### Results for crystals that contain selenium: bulk modulus, band gap and effective electron mass

The bulk modulus, band gap and effective electron mass of 15 crystals that contain selenium were computed in the unnamed plane-wave code at the PBE level and are listed here.

| crystal | bulk modulus (GPa) | band gap (eV) | electron mass (mₑ) |
|---|---|---|---|
| Sc4Se3O3 (R32) | 103 | 0.6 | 2.103 |
| K3PSe2S2 (Fmm2) | 16 | 2.1 | 0.913 |
| In8TeSeS6 (Cm) | 16 | 1.2 | 0.441 |
| Ge4TeSe3 (R3m) | 34 | 0.3 | 0.306 |
| Mg2SnSe3 (P-3m1) | 56 | 0.7 | 0.260 |
| AlGaSeO6 (P-42_1m) | 188 | 0.6 | 0.258 |
| NbAu3Se2S2 (Cmm2) | 33 | 0.4 | 0.219 |
| Ge3PbTeSe3 (Cm) | 30 | 0.3 | 0.216 |
| Mg5ZnSe6 (R3) | 46 | 2.3 | 0.181 |
| Ga2CdSe4 (I-4) | 32 | 1.3 | 0.139 |
| Sb2Te2Se (P2_1/m) | 14 | 0.3 | 0.132 |
| Zn3CdSe2S2 (P3m1) | 57 | 0.7 | 0.109 |
| Zn5TeSe3S (Imm2) | 55 | 1.0 | 0.096 |
| Zn6TeSe5 (P3m1) | 53 | 0.4 | 0.084 |
| ZnCd3Te2Se2 (Fmm2) | 42 | 0.5 | 0.052 |

Sorting by the band gap leaves the bulk modulus without a clear pattern. At 188 GPa, the bulk modulus of AlGaSeO6 is the highest in the set, and at 14 GPa, that of Sb2Te2Se is the lowest.

With PBE, calculated band gaps tend to be smaller than measured. These calculations say nothing about whether each crystal can be made, and some of them exist only on paper.